Here are 15 point defects in crystals that contain strontium with their maximum gap near the Fermi level and maximum atomic spin moment. Every value comes from a PBEsol calculation in GPAW.

| crystal | crystal structure | defect | max. gap near the Fermi level (eV) | max. spin moment of an atom (μB) |
|---|---|---|---|---|
| BaSr3F8 | Pm-3m | Cs-doped, cell of 24 atoms | 6.6 | 0.054 |
| SrClF | P4/nmm | 12.5% O | 4.9 | 0.428 |
| BaSrCl4 | P4/mmm | Cl interstitial, cell of 25 atoms | 4.8 | 0.211 |
| SrCaF4 | R-3m | In-doped, −1.5% biaxial strain in the (0001) plane, cell of 24 atoms | 3.9 | 0.340 |
| SrAs2O6 | P-31m | Si-doped, cell of 27 atoms | 3.5 | 0.076 |
| SrO | rock salt | K-doped, cell of 32 atoms | 3.4 | 0.062 |
| Sr3CaHF7 | Amm2 | F vacancy (site 4 of 5), cell of 23 atoms | 3.2 | 0.030 |
| Sr2BBrN2 | R-3m | Sr vacancy, cell of 23 atoms | 2.3 | 0.162 |
| SrSi6N8 | Imm2 | 12.5% C | 1.9 | 0.210 |
| SrSnO3 | Imma | Sr vacancy, cell of 29 atoms | 1.8 | 0.123 |
| SrCa4S5 | R-3m | As-doped, cell of 30 atoms | 1.6 | 0.232 |
| SrTiO3 | R3m | 14.3% V | 1.5 | 0.641 |
| SrSe | I4/mmm | H interstitial, +3% biaxial strain in the (001) plane, cell of 33 atoms | 1.2 | 0.133 |
| Sr2TiMnO6 | Fm-3m | O vacancy, cell of 39 atoms | 0.6 | 3.126 |
| Sr2SbCl | P3m1 | Sb vacancy, cell of 35 atoms | 0.4 | 0.013 |

Cs-doped BaSr3F8 has the largest maximum gap near the Fermi level in the table, 6.6 eV, while the Sb vacancy in Sr2SbCl has the smallest, 0.4 eV. In this table, maximum gap near the Fermi level and maximum atomic spin moment show no clear relation. The 4 crystals that contain fluorine have a mean maximum gap near the Fermi level of 4.7 eV. For the others it is 2.1 eV.